Listed below are 16 films that contain nitrogen together with their surface energy and mean nearest-neighbour distance, as calculated in MACE 0.3.16 at the MACE-MPA-0 level.

| crystal | crystal structure | film | surface energy (J/m²) | mean nearest-neighbour distance (Å) |
|---|---|---|---|---|
| AlGaB2N4(11-20) | P3m1 | 5.7 Å | 0.0 | 1.552 |
| Sr2N(11-20) | R-3m | 3.8 Å | 0.3 | 2.384 |
| InBPN(11-20) | P3m1 | 6.8 Å | 0.5 | 1.754 |
| ScAlN2(100) | C2/m | 6.6 Å | 1.1 | 2.072 |
| ZrHf2CN2(001) | I4/mmm | 20.8 Å | 1.4 | 2.248 |
| GaN(10-10) | wurtzite | 11.0 Å | 1.5 | 1.907 |
| InN(110) | rock salt | 6.6 Å | 1.5 | 2.255 |
| GaAlN2(11-20) | R-3m | 5.9 Å | 1.8 | 1.938 |
| TaCr3CN3(11-20) | P3m1 | 4.1 Å | 2.0 | 1.922 |
| WMo3N4(11-20) | P-6m2 | 4.3 Å | 2.1 | 2.035 |
| Ni3N(11-20) | P6_322 | 11.5 Å | 2.1 | 1.851 |
| TaNbCN(11-20) | R3m | 9.4 Å | 2.2 | 2.129 |
| TaMoN2(100) | Imm2 | 7.2 Å | 2.2 | 2.110 |
| NbN(11-20) | WC type | 8.8 Å | 2.4 | 2.154 |
| HfNbCN(11-20) | R3m | 8.0 Å | 2.5 | 2.140 |
| Ti3CN2(010) | C2/c | 4.5 Å | 3.4 | 2.064 |

For the surface energy, the extremes are Ti3CN2(010) (3.4 J/m²) and AlGaB2N4(11-20) (0.0 J/m²), the former being the highest and the latter the lowest. Knowing the mean nearest-neighbour distance of a crystal here tells us little about its surface energy. Although ScAlN2(100) and Ti3CN2(010) are almost matched in mean nearest-neighbour distance (2.072 Å versus 2.064 Å), they are well apart in surface energy (1.1 J/m² versus 3.4 J/m²). If we separate out the 5 crystals that contain carbon, their mean surface energy comes to 2.3 J/m², compared with 1.4 J/m² for the rest.